Below you will find 7 crystals that contain tantalum. Their Poisson's ratio, longitudinal speed of sound and density of states near the Fermi level were computed with PBE in VASP 6.6.1.

| crystal | structure | Poisson's ratio | longitudinal speed of sound (km/s) | DOS within 0.2 eV of the Fermi level (states/eV per atom) |
|---|---|---|---|---|
| TaNb3N4 | Pmm2 | 0.202 | 8.062 | 0.20 |
| Ta2VC3 | P-3m1 | 0.229 | 7.029 | 0.41 |
| TaNbAsP | P3m1 | 0.241 | 5.921 | 0.19 |
| Ba2TiTaO6 | Fm-3m | 0.248 | 6.333 | 0.24 |
| Ta3Sb | Pm-3n | 0.307 | 4.493 | 0.37 |
| TaNbSi | P3m1 | 0.389 | 4.745 | 0.49 |
| TaNb3 | Fm-3m | 0.393 | 4.682 | 1.51 |

On the whole, a higher Poisson's ratio goes with a higher density of states near the Fermi level in this table. Expect some exceptions. An example that breaks the pattern: Ba2TiTaO6 (Poisson's ratio 0.248, density of states near the Fermi level 0.24 states/eV per atom) and Ta2VC3 (Poisson's ratio 0.229, density of states near the Fermi level 0.41 states/eV per atom). Although the Poisson's ratio of Ba2TiTaO6 is higher, its density of states near the Fermi level is lower. Compare TaNbSi and TaNb3. Their Poisson's ratio is close (0.389 versus 0.393), while their density of states near the Fermi level is not (0.49 states/eV per atom versus 1.51 states/eV per atom).